Here we have 13 films with (100) faces, and for each one the band gap and electron affinity were calculated with PBE, using CP2K 2026.2. All crystal structures had been relaxed with PBEsol before these calculations were run.

| crystal | crystal structure | film | band gap (eV) | electron affinity (eV) |
|---|---|---|---|---|
| SrHfO3(100) | I4/mcm | 8.6 Å | 3.7 | 2.3 |
| ZrTiO4(100) | C2 | 7.3 Å | 3.1 | 4.5 |
| Cd2PbS3(100) | Imm2 | 6.3 Å | 1.6 | 3.5 |
| TaNO(100) | C2/m | 12.4 Å | 2.3 | 4.6 |
| AlGa4As5(100) | I-4 | 18.0 Å | 0.9 | 4.0 |
| Na3VO4(100) | I-42m | 12.5 Å | 2.3 | 3.0 |
| YNbO4(100) | P2_1 | 10.2 Å | 2.8 | 4.2 |
| SiGeSn(100) | Ima2 | 4.1 Å, H-capped | 1.9 | 3.1 |
| In5SbAs2P2(100) | I-4m2 | 8.6 Å | 0.7 | 3.9 |
| RbTlO(100) | P4/nmm | 12.7 Å | 0.5 | 2.9 |
| GeO2(100) | P4_2/mnm | 6.6 Å | 2.2 | 6.3 |
| Si2GeC(100) | Pmn2_1 | 8.1 Å | 0.3 | 4.7 |
| Rb2CdCl4(100) | I4/mmm | 13.0 Å | 3.2 | 3.0 |

Of all the crystals here, the electron affinity is largest for GeO2(100) (6.3 eV) and smallest for SrHfO3(100) (2.3 eV). Knowing the band gap of a crystal here doesn't tell you much about its electron affinity, since the two aren't related in any obvious way. Of the crystals here, 3 contain germanium. Their mean electron affinity is 4.7 eV, against 3.6 eV for the others.